# Substitution energy, change in volume per atom and distance to the site's neighbours in a set of point defects in crystals that contain selenium

The following table gives the substitution energy, change in volume per atom and distance to the site's neighbours for 9 point defects in crystals that contain selenium. The values are results of MACE-MPA-0 calculations run in MACE 0.3.16.

```
crystal     crystal structure                      defect  substitution energy (eV)  change in volume (%)  mean distance to neighbours (Å)
Zn3Ga2Se6                  R3   S-doped, cell of 33 atoms                     -0.16                  -1.0                             2.41
KNaLi2Se2                P4mm  Br-doped, cell of 24 atoms                     -0.04                   2.7                             2.76
FeSe2                    Pnnm  As-doped, cell of 24 atoms                      0.10                   0.0                             2.41
Ti3SeS2                    Cm  Hf-doped, cell of 36 atoms                      0.11                   1.0                             2.57
Rh3Pb2Se2                R-3m  As-doped, cell of 28 atoms                      0.56                  -1.1                             2.64
CdSe              zinc blende  Au-doped, cell of 32 atoms                      1.46                  -0.5                             2.65
ZnHgSe2                  P3m1  Bi-doped, cell of 32 atoms                      1.60                   1.5                             2.77
Cd4Se3S                  P3m1  Bi-doped, cell of 32 atoms                      2.02                   1.6                             2.82
Zn4BeTe4Se                R3m  Sb-doped, cell of 30 atoms                      2.43                   1.9                             3.01
```

The change in volume per atom ranges from -1.1 % for As-doped Rh3Pb2Se2 to 2.7 % for Br-doped KNaLi2Se2. The distance to the site's neighbours and the change in volume per atom show a broad tendency to go together. Crystals with a larger distance to the site's neighbours mostly also have a larger change in volume per atom. Against this tendency, As-doped Rh3Pb2Se2 has a larger distance to the site's neighbours than As-doped FeSe2 (2.64 Å and 2.41 Å) but a smaller change in volume per atom (-1.1 % and 0.0 %).

The defects are neutral, and their energies are for atoms exchanged with the pure elements.